For 10 crystals of space group P4/mmm that contain rhodium, this entry gives Fermi velocity and mean nearest-neighbour distance as obtained from PBE calculations in GPAW.

\begin{tabular}{lrr}
\hline
crystal & mean Fermi velocity (×10⁵ m/s) & mean nearest-neighbour distance (Å) \\
\hline
Fe2PdRh & 3.20 & 2.65 \\
RhIr & 5.84 & 2.72 \\
Al2RhIr & 4.52 & 2.61 \\
AlCu2Rh & 6.28 & 2.56 \\
Co2RhRu & 3.31 & 2.58 \\
Al2Rh & 7.16 & 2.56 \\
Al2CoRh & 3.74 & 2.52 \\
RhRe & 5.04 & 2.70 \\
NbRh & 5.91 & 2.80 \\
RhW & 7.27 & 2.76 \\
\hline
\end{tabular}

In this set, the mean nearest-neighbour distance does not follow the Fermi velocity in any recognizable way. Of the crystals listed, RhW has the highest Fermi velocity, 7.27 ×10⁵ m/s, and Fe2PdRh the lowest, 3.20 ×10⁵ m/s.